The table lists the density and lattice parameter c of 13 crystals of space group C222 that contain oxygen, calculated with PET-OMat-S in UPET 0.3.1.

| crystal | density (g/cm³) | c (Å) |
|---|---|---|
| ZrHfGe2O8 | 5.9 | 5.45 |
| ZrHfMo2O8 | 5.8 | 5.65 |
| Zr2HfTiO8 | 5.4 | 5.61 |
| TiSn3O8 | 5.4 | 5.61 |
| ZrHfV2O8 | 5.4 | 5.52 |
| HfTi2NbO8 | 5.3 | 5.54 |
| Zr3TiO8 | 4.5 | 5.62 |
| ZrTi3O8 | 4.0 | 5.46 |
| Sn2CO6 | 3.8 | 6.08 |
| Ge2SnO6 | 3.6 | 6.18 |
| HfSi2O6 | 3.5 | 6.01 |
| ZrSi2O6 | 2.6 | 6.06 |
| TiSi2O6 | 2.3 | 5.86 |

The lattice parameter c ranges from 5.45 Å for ZrHfGe2O8 to 6.18 Å for Ge2SnO6. A higher density generally goes with a smaller lattice parameter c in this set. ZrHfMo2O8 and ZrTi3O8 depart from this tendency. ZrHfMo2O8 has the higher density (5.8 g/cm³ against 4.0 g/cm³), yet its lattice parameter c (5.65 Å) is larger than that of ZrTi3O8 (5.46 Å). For TiSi2O6 5.86 Å, ZrSi2O6 6.06 Å, HfSi2O6 6.01 Å, which differ only in one element taken down a group, the lattice parameter c rises at some steps and falls at others.